For 12 crystals of four elements we have calculated the mean nearest-neighbour distances with PBEsol+U, and the runs were done in VASP. The results are tabulated below. Unlike the other columns, the mean atomic mass is not a computed quantity but follows from the formula.

```
crystal               mean nearest-neighbour distance (Å)  mean atomic mass (u)
ZrHfGe2O8 (P422)                                    1.876                 45.25
Li2TiMoO6 (P4/mmm)                                  1.985                 25.37
ZnGa4CdO8 (F-43m)                                   1.994                 41.76
HfVSn2O8 (Immm)                                     1.997                 49.57
ZnSnSeC (I2_12_12_1)                                2.181                 68.77
Be4CdSe4S (Imm2)                                    2.239                 49.64
ZnCd2Br4F2 (Pmmm)                                   2.317                 71.98
ZnCd2Br4F2 (Immm)                                   2.322                 71.98
ZnCd2SeS2 (Imm2)                                    2.387                 72.22
Cu2ZnSnSe4 (I-42m)                                  2.420                 78.38
ZnAlSbSe (R3m)                                      2.505                 73.27
Cd3HgSe2S2 (P3m1)                                   2.572                 94.99
```

Where the mean atomic mass is higher, the mean nearest-neighbour distance is mostly larger as well, though not in every case. ZrHfGe2O8 goes against this: its mean atomic mass is higher than that of Li2TiMoO6 (45.25 u against 25.37 u), yet its mean nearest-neighbour distance is smaller (1.876 Å against 1.985 Å). For mean nearest-neighbour distance, the extremes are Cd3HgSe2S2 at 2.572 Å and ZrHfGe2O8 at 1.876 Å, the former being the largest and the latter the smallest in the set.